Calculations with r2SCAN in VASP gave the gap between filled and empty levels and substitution energy shown below for 8 point defects in crystals that contain oxygen.

```
crystal   crystal structure                      defect  gap between filled and empty levels (eV)  substitution energy (eV)
AlCuO2                 R-3m  Zn-doped, cell of 28 atoms                                     0.000                     0.785
CaCdC2O6                R-3  Lu-doped, cell of 40 atoms                                     0.000                     1.117
YScTa2O8                 P2  Zr-doped, cell of 48 atoms                                     0.000                     1.823
ZnGeO3                 Pnma  Si-doped, cell of 40 atoms                                     2.893                    -2.752
NaMgBO3                C2/c  Li-doped, cell of 36 atoms                                     4.661                     0.038
SrTiO3               I4/mcm  Ge-doped, cell of 40 atoms                                     2.370                     4.798
Al2O3                   R3m  Ga-doped, cell of 35 atoms                                     4.756                     3.535
PbTiO3                 P4mm  Hf-doped, cell of 40 atoms                                     0.000                    -2.687
```

In this table, the gap between filled and empty levels and the substitution energy show no clear relation. The defects are neutral. Their energies are for atoms exchanged with the pure elements.